Calculations with UPET at the PET-OMAD-S level furnish the elastic constant C33, maximum zone-centre phonon frequency without LO shift, bulk modulus and elastic constant C44 of the 11 crystals of space group I-4 that contain sulfur collected in the following table.

```
crystal	C33 (GPa)	max. phonon at Γ, no LO shift (cm⁻¹)	bulk modulus (GPa)	C44 (GPa)
HfSnS4	25.2	374.84	12.25	11
TiSnS4	31.2	418.18	13.07	13
CdSO4	16.4	1067.68	16.81	7
GaAuSnS4	57.5	342.56	36.06	24
Al2CdS4	55.7	440.70	40.61	32
LiIn2AgS4	60.9	359.34	46.20	24
MgAg2SnS4	70.1	341.85	57.18	23
HfCuAgHgS4	79.2	367.88	68.95	20
CuAg2PS4	81.0	467.80	73.01	23
HfZnCu2S4	101.2	373.49	82.72	27
GaCu2BS4	140.5	609.84	99.38	62
```

The bulk modulus and the elastic constant C33 broadly rise together: where the one is higher, the other is usually higher as well. The tendency does not hold for CdSO4 and HfSnS4. Although the bulk modulus of CdSO4 is higher (16.81 GPa as against 12.25 GPa), its elastic constant C33 of 16.4 GPa is lower than the 25.2 GPa of HfSnS4. The bulk modulus is highest for GaCu2BS4, with 99.38 GPa, and lowest for HfSnS4, with 12.25 GPa. The 4 crystals that contain copper have a mean bulk modulus of 81.02 GPa, the remainder one of 31.74 GPa.